## Crystals of two elements: calculated Fermi velocity, formation energy and volume per atom

We calculated the Fermi velocity, formation energy and volume per atom of 9 crystals of two elements with PBE+D4 in CP2K. The results are collected in the table below. Only the mean atomic mass does not come from the calculations. It is computed from the formula.

```
crystal,structure,mean atomic mass (u),mean Fermi velocity (×10⁵ m/s),formation energy (eV/atom),volume per atom (Å³)
CdTe,rock salt,120.0,5.57,-0.30,27.80
BiS3,R3m,76.3,3.96,0.05,24.14
CuSe,P4_2/mmc,71.3,7.39,0.00,20.84
CuS,P4_2/mmc,47.8,6.28,-0.21,17.76
Li2Zn,R3m,26.4,8.77,-0.02,16.15
AgF,rock salt,63.4,2.04,-0.91,15.25
LaH2,fluorite,47.0,5.56,-0.74,14.46
CuO,P4_2/mmc,39.8,3.04,-0.58,11.08
SiC,WC type,20.0,10.92,1.01,8.82
```

In general, the Fermi velocity is higher where the formation energy is higher, although there are exceptions. The tendency does not hold for BiS3 and CuS. For BiS3, the formation energy is 0.05 eV/atom and the Fermi velocity is 3.96 ×10⁵ m/s. For CuS, they are −0.21 eV/atom and 6.28 ×10⁵ m/s. So BiS3 has the higher formation energy but the lower Fermi velocity.